# Calculated band gap and volume per atom of crystals of space group R-3

My calculations with AM05 in VASP gave the band gap and volume per atom of the 11 crystals of space group R-3 shown in the table. I added the mean atomic mass for comparison. It is taken from the formula and is not an output of the calculations.

```
crystal    mean atomic mass (u)  band gap (eV)  volume per atom (Å³)
C                         12.01          3.303                  5.52
Ge                        72.63          0.000                 20.48
Ba2TaBiO6                 76.06          2.486                 15.62
Al2O3                     20.39          5.916                  9.02
CaSnBi2O6                 67.27          2.812                 15.07
La2MnCoO6                 48.77          0.000                 11.32
AlInB2O6                  25.94          4.082                  9.19
Si                        28.09          0.000                 17.65
CaLa2MnO6                 46.88          1.722                 12.86
Ir3RuO8                   67.14          0.000                  9.55
Ga2O3                     37.49          2.757                 10.21
```

The volume per atom ranges from 5.52 Å³ for C to 20.48 Å³ for Ge. When I compared the mean atomic mass with the volume per atom, a higher mean atomic mass was most of the time linked to a larger volume per atom. I noticed at least one case that does not fit. With 67.14 u, the mean atomic mass of Ir3RuO8 is higher than the 28.09 u of Si, but the volume per atom of Ir3RuO8 is smaller, at 9.55 Å³ against 17.65 Å³.